### Band gap, ionisation energy and electron affinity of films that contain nitrogen

In this section I turn to 10 films that contain nitrogen. Their band gap, ionisation energy and electron affinity, as listed below, come from calculations with PW91 that I carried out in SIESTA 5.4.2. Before these calculations, I relaxed the structures with a different method, PBE.

| crystal | crystal structure | film | band gap (eV) | ionisation energy (eV) | electron affinity (eV) |
|---|---|---|---|---|---|
| Nb3N5(001) | Cmcm | 10.3 Å | 0.9 | 4.61 | 3.761 |
| ScN(001) | rock salt | 4.5 Å | 0.5 | 3.13 | 2.641 |
| Sc2GaN3(10-10) | P-3m1 | 5.5 Å | 2.0 | 5.21 | 3.177 |
| ZnSiN2(11-20) | R3m | 4.6 Å | 1.0 | 5.44 | 4.413 |
| Al2PN(11-20) | P3m1 | 5.2 Å | 1.4 | 5.27 | 3.862 |
| GaInN2(11-20) | R3m | 6.8 Å | 0.9 | 5.28 | 4.417 |
| Ti2N2O(010) | Cmc2_1 | 6.1 Å | 2.1 | 4.50 | 2.404 |
| InBPN(11-20) | P3m1 | 6.8 Å | 0.5 | 4.82 | 4.282 |
| AlBN2(11-20) | P3m1 | 5.7 Å | 2.4 | 5.11 | 2.749 |
| Ta3N5(001) | Cmcm | 5.2 Å | 0.7 | 5.18 | 4.436 |

There is a tendency, though not a strict one, for the ionisation energy to increase with the electron affinity. I note an exception in InBPN(11-20) and Sc2GaN3(10-10). Although InBPN(11-20) has a larger electron affinity (4.282 eV) than Sc2GaN3(10-10) (3.177 eV), its ionisation energy of 4.82 eV is lower than the 5.21 eV found for Sc2GaN3(10-10). The highest ionisation energy in the table belongs to ZnSiN2(11-20) and the lowest to ScN(001).